### Table of mean nearest-neighbour distance and density for crystals that contain nickel

For 11 crystals that contain nickel, the mean nearest-neighbour distance and density were calculated at the SevenNet-0 level using SevenNet. The results are collected in the following table.

```
crystal         structure  mean nearest-neighbour distance (Å)  density (g/cm³)
Ni4CuSn5             P4/m                                2.764              8.7
NiCu5Sn2             Pmm2                                2.623              9.1
VNiPt                Imm2                                2.598             12.9
Ni3Cu2AgBi2          Pmm2                                2.582             10.3
Ti3Al2Ni3              Pm                                2.514              5.7
YbNi2Ge2           I4/mmm                                2.509              8.9
NbNiSi       half-Heusler                                2.452              6.6
AlNi4Si             P-6m2                                2.339              7.2
Cr2NiO4            spinel                                2.009              4.9
MgNi2O4            spinel                                1.978              4.7
NiWO4                P2/c                                1.915              7.6
```

Reading down the mean nearest-neighbour distance column, the largest value is that of Ni4CuSn5, 2.764 Å, and the smallest value is that of NiWO4, 1.915 Å. The mean nearest-neighbour distance and the density tend to rise together: where the mean nearest-neighbour distance is larger, the density is usually higher too. An exception: Ni4CuSn5 has a larger mean nearest-neighbour distance than Ni3Cu2AgBi2 (2.764 Å and 2.582 Å), but the density of Ni4CuSn5, 8.7 g/cm³, is lower than that of Ni3Cu2AgBi2, 10.3 g/cm³.